## Crystals that contain zinc, calculated shear modulus, transverse speed of sound and volume per atom

This table contains 11 crystals that contain zinc and their shear modulus, transverse speed of sound and volume per atom, each calculated with PET-OMAD-S in UPET 0.3.1.

| crystal | structure | shear modulus (GPa) | transverse speed of sound (km/s) | volume per atom (Å³) |
|---|---|---|---|---|
| Zn4Si3GeN8 | P-4 | 108.65 | 4.551 | 10.496 |
| Zn6Se5S | Cm | 28.95 | 2.360 | 21.811 |
| Zn4CdS5 | R3m | 28.91 | 2.569 | 20.258 |
| Zr4ZnAg | Cmmm | 25.78 | 1.867 | 20.132 |
| Zn6Te4SeS | C222 | 25.26 | 2.141 | 25.454 |
| Zn4CdTe5 | R3m | 20.61 | 1.893 | 29.201 |
| ZnHgSiSe4 | I-4 | 20.22 | 1.835 | 24.098 |
| Zn2SnPbSb2As2 | P1 | 19.13 | 1.759 | 28.538 |
| MgZnCdSe3 | P3m1 | 17.27 | 1.904 | 25.512 |
| HgZnTe2 | P-4m2 | 16.50 | 1.541 | 31.156 |
| Mg5ZnTe6 | P31m | 12.38 | 1.745 | 32.431 |

Where the shear modulus is higher, the volume per atom is usually smaller. The tendency does not hold for Zn6Se5S and Zr4ZnAg. The shear modulus of Zn6Se5S is higher, 28.95 GPa against 25.78 GPa, but its volume per atom, 21.811 Å³, is larger than that of Zr4ZnAg, 20.132 Å³.

Zn4CdTe5 and MgZnCdSe3 form a further exception: Zn4CdTe5 has the higher shear modulus (20.61 GPa against 17.27 GPa), yet its volume per atom is larger than that of MgZnCdSe3 (29.201 Å³ against 25.512 Å³). The mean volume per atom is 29.560 Å³ among the 4 crystals that contain tellurium and 21.549 Å³ among the others.